This table holds calculated values of the densities of states near the Fermi level for 12 crystals that contain cobalt, obtained with AM05 in VASP. The calculations start from crystal structures relaxed with PBEsol. The column for mean atomic mass comes from the formula alone and not from the calculations.

| crystal | mean atomic mass (u) | DOS within 0.2 eV of the Fermi level (states/eV per atom) |
|---|---|---|
| HfCoW (Fmmm) | 140.4 | 0.80 |
| CoPtRuSi6 (Imm2) | 58.2 | 0.21 |
| CoNi2Si6 (Immm) | 38.3 | 0.14 |
| CoPdRuSi6 (Imm2) | 48.3 | 0.21 |
| CoNiSi4 (R-3m) | 38.3 | 0.18 |
| Cd2Co3Ni3N2 (Pmmm) | 60.6 | 0.88 |
| CoAuSn2 (Pmma) | 123.3 | 0.50 |
| Co3Ag3Sn2 (P4mm) | 92.2 | 1.18 |
| TaCo6W (P-6m2) | 89.8 | 0.98 |
| CaMnCoP2 (I-4m2) | 43.2 | 0.44 |
| GaCoAgSb (Pmn2_1) | 89.6 | 0.40 |
| CoAgGe2 (Pmn2_1) | 78.0 | 0.41 |

The mean atomic mass and the density of states near the Fermi level largely go together: a higher mean atomic mass usually comes with a higher density of states near the Fermi level. Compared with Co3Ag3Sn2, HfCoW has a higher mean atomic mass, 140.4 u against 92.2 u, but a density of states near the Fermi level that is lower, 0.80 states/eV per atom against 1.18 states/eV per atom. The same happens for CoPtRuSi6 and CaMnCoP2. Here CoPtRuSi6 has the higher mean atomic mass of the two, 58.2 u against 43.2 u for CaMnCoP2, and yet its density of states near the Fermi level is lower, at 0.21 states/eV per atom compared with 0.44 states/eV per atom. The mean atomic mass hardly separates TaCo6W (89.8 u) from GaCoAgSb (89.6 u), yet their density of states near the Fermi level does: 0.98 states/eV per atom against 0.40 states/eV per atom. Of the crystals in the table, 4 contain silicon. Their mean density of states near the Fermi level is 0.18 states/eV per atom, that of the others 0.70 states/eV per atom.